The following values of the formation energy and density refer to 16 crystals of space group C2/m and were obtained from PBE calculations performed with VASP. Unlike the other columns, the mean atomic mass is obtained from the formula alone and not from the calculations.

```
crystal     mean atomic mass (u)  formation energy (eV/atom)  density (g/cm³)
CuAu2Sn3                   135.6                      -0.139            10.09
IrSe2                      116.7                      -0.318             9.72
WAs2                       111.2                      -0.056            10.65
AgPTe3                     104.3                       0.093             5.84
Ga6SbPTe4                   90.1                      -0.127             6.20
WPb2O5                      84.8                      -1.749             7.49
CoPd                        82.7                       0.059            10.32
AgPSe2                      74.2                      -0.027             5.05
ScBiN2                      70.5                      -0.447             8.15
CoGe                        65.8                      -0.212             8.16
Zr2TaMoC4                   63.4                      -0.648             8.92
Zr4HfNb2N7                  59.1                      -1.556             8.40
Zr2TiSnS8                   50.5                      -1.126             3.60
Sr2RuSnO6                   49.1                      -1.965             6.18
Sc4GeO8                     29.3                      -3.023             3.94
NaLiCO3                     15.0                      -1.746             2.17
```

The highest formation energy in the table belongs to AgPTe3 (0.093 eV/atom), the lowest to Sc4GeO8 (-3.023 eV/atom). For most pairs of crystals in the table, the one with the higher formation energy also has the higher mean atomic mass. An exception is CoPd compared with IrSe2: its formation energy is higher, 0.059 eV/atom against -0.318 eV/atom, yet its mean atomic mass, 82.7 u, is lower than the 116.7 u of IrSe2. A similar formation energy does not imply a similar mean atomic mass: WPb2O5 and NaLiCO3, at -1.749 eV/atom and -1.746 eV/atom, have mean atomic mass values of 84.8 u and 15.0 u. The 4 crystals that contain oxygen have a mean formation energy of -2.121 eV/atom, against -0.375 eV/atom for the remaining entries.